Using PET-OMat-S within UPET, we calculated the volume per atom, density and formation energy of 14 crystals of four elements. The results are collected in the table.

| crystal | volume per atom (Å³) | density (g/cm³) | formation energy (eV/atom) |
|---|---|---|---|
| CrFeBAs (Pmn2_1) | 11.3 | 7.1 | 0.08 |
| Mg2TaBiN4 (I-4m2) | 12.4 | 8.3 | -0.43 |
| TaCrAlC (P6_3mc) | 13.0 | 8.7 | -0.32 |
| TiAlCoMo (F-43m) | 14.3 | 6.7 | -0.02 |
| Ti2VMoSi4 (Pmm2) | 14.5 | 5.1 | -0.39 |
| SiGeSn4N8 (Pm) | 15.2 | 5.4 | 0.02 |
| TaNb2AsP2 (Cm) | 16.6 | 8.4 | -0.84 |
| BaHfIr6Si4 (P6/mmm) | 16.8 | 13.0 | -0.59 |
| AlGa3As2N2 (Fmm2) | 16.9 | 5.1 | -0.25 |
| Zr2HfNbSi4 (Pmm2) | 17.6 | 6.7 | -0.48 |
| LaMnRuSi2 (I-4m2) | 17.6 | 6.6 | -0.72 |
| LaHfCoAu (Amm2) | 21.2 | 11.2 | -0.31 |
| AlGa2BSb4 (R3m) | 27.1 | 5.1 | 0.11 |
| TiWSnTe6 (Cm) | 29.1 | 7.1 | -0.25 |

Among the crystals considered, TiWSnTe6 has the largest volume per atom (29.1 Å³), while CrFeBAs has the smallest (11.3 Å³). The volume per atom and the density do not appear to be correlated in any systematic way for these crystals. The relation used here is that density is the mean atomic mass over the volume per atom, with masses in u and volumes in Å³. The resulting value is multiplied by 1.6605 to express it in g/cm³. TaNb2AsP2 and AlGa3As2N2 are almost identical in volume per atom, with 16.6 Å³ and 16.9 Å³, but differ markedly in density: 8.4 g/cm³ against 5.1 g/cm³.